# Calculated mean nearest-neighbour distance and band gap for films with (11-20) faces

For 10 films with (11-20) faces the mean nearest-neighbour distance and band gap were computed with r2SCAN+D3(BJ), using the unnamed plane-wave code, and the results are listed below.

| crystal | crystal structure | film | mean nearest-neighbour distance (Å) | band gap (eV) |
|---|---|---|---|---|
| Ag(11-20) | P6_3/mmc | 7.2 Å | 2.8104 | 0.0 |
| InGaZnO4(11-20) | R3m | 8.2 Å | 1.9375 | 1.9 |
| VSi2(11-20) | P6_222 | 5.3 Å | 2.4412 | 0.0 |
| ZnGeO3(11-20) | R-3 | 5.0 Å | 1.8467 | 2.7 |
| KClO3(11-20) | R3m | 11.4 Å | 1.7503 | 5.7 |
| Zn2SeS(11-20) | P3m1 | 5.8 Å | 2.3040 | 3.0 |
| Zn2BeTeSe2(11-20) | P3m1 | 4.0 Å | 2.2947 | 3.2 |
| Al2SbP(11-20) | R3m | 6.2 Å | 2.4162 | 0.3 |
| CuScO2(11-20) | P6_3/mmc | 4.9 Å | 1.8689 | 2.3 |
| LiCuS(11-20) | P6_3/mmc | 5.8 Å | 2.2565 | 2.2 |

The largest mean nearest-neighbour distance in the table belongs to Ag(11-20) (2.8104 Å), and the smallest to KClO3(11-20) (1.7503 Å). Crystals with a larger mean nearest-neighbour distance tend to have a smaller band gap, though this is a tendency rather than a strict rule. An example that does not fit is Zn2SeS(11-20) against InGaZnO4(11-20): 2.3040 Å against 1.9375 Å in mean nearest-neighbour distance, but 3.0 eV against 1.9 eV in band gap, so the band gap of Zn2SeS(11-20) is larger.